## Calculated outward shift of the neighbours and maximum shift of a host atom for platinum vacancies

Each row of the table is one of 10 platinum vacancies, and the columns give the outward shift of the neighbours and maximum shift of a host atom. These numbers were not measured but calculated, with EAM in LAMMPS 22 Jul 2025.

```json
[
  {"crystal": "Au3Pt5", "crystal structure": "I4/mmm", "defect": "Pt vacancy (next to 4 Au and 8 Pt), cell of 31 atoms", "mean outward shift of neighbours (Å)": 0.013, "max. shift of a host atom (Å)": 0.04},
  {"crystal": "Pt", "crystal structure": "fcc", "defect": "Pt vacancy, cell of 26 atoms", "mean outward shift of neighbours (Å)": -0.018, "max. shift of a host atom (Å)": 0.02},
  {"crystal": "Fe3Ni5Pt4", "crystal structure": "Cmmm", "defect": "Pt vacancy, cell of 23 atoms", "mean outward shift of neighbours (Å)": -0.060, "max. shift of a host atom (Å)": 0.11},
  {"crystal": "Fe12PdPt3", "crystal structure": "I4/mmm", "defect": "Pt vacancy (site 1 of 2), cell of 31 atoms", "mean outward shift of neighbours (Å)": -0.048, "max. shift of a host atom (Å)": 0.07},
  {"crystal": "FeNi2Pt", "crystal structure": "Cmmm", "defect": "Pt vacancy, cell of 31 atoms", "mean outward shift of neighbours (Å)": -0.068, "max. shift of a host atom (Å)": 0.16},
  {"crystal": "Pd2Pt", "crystal structure": "I4/mmm", "defect": "Pt vacancy, cell of 26 atoms", "mean outward shift of neighbours (Å)": -0.030, "max. shift of a host atom (Å)": 0.05},
  {"crystal": "Fe6CoPt", "crystal structure": "R-3m", "defect": "Pt vacancy, cell of 31 atoms", "mean outward shift of neighbours (Å)": -0.034, "max. shift of a host atom (Å)": 0.10},
  {"crystal": "CoNiPt2", "crystal structure": "Cmmm", "defect": "Pt vacancy (site 1 of 2), cell of 31 atoms", "mean outward shift of neighbours (Å)": -0.065, "max. shift of a host atom (Å)": 0.08},
  {"crystal": "PdPt", "crystal structure": "R-3m", "defect": "Pt vacancy, cell of 31 atoms", "mean outward shift of neighbours (Å)": -0.043, "max. shift of a host atom (Å)": 0.06},
  {"crystal": "AgPt", "crystal structure": "R-3m", "defect": "Pt vacancy, cell of 31 atoms", "mean outward shift of neighbours (Å)": -0.032, "max. shift of a host atom (Å)": 0.07}
]
```

Comparing any two crystals in the table, the one with the larger outward shift of the neighbours will usually have the smaller maximum shift of a host atom. This is a general pattern rather than a rule without exceptions. One exception is given by the Pt vacancy in Fe6CoPt and the Pt vacancy in Fe12PdPt3, with values of outward shift of the neighbours of -0.034 Å and -0.048 Å and values of maximum shift of a host atom of 0.10 Å and 0.07 Å. Here the crystal with the larger outward shift of the neighbours, the Pt vacancy in Fe6CoPt, has the larger maximum shift of a host atom. The outward shift of the neighbours spans a range from -0.068 Å for the Pt vacancy in FeNi2Pt up to 0.013 Å for the Pt vacancy in Au3Pt5. These are the smallest and largest values in the table. We can split the table into two groups. The 3 crystals that contain nickel have an average outward shift of the neighbours of -0.064 Å, and the other crystals average -0.027 Å.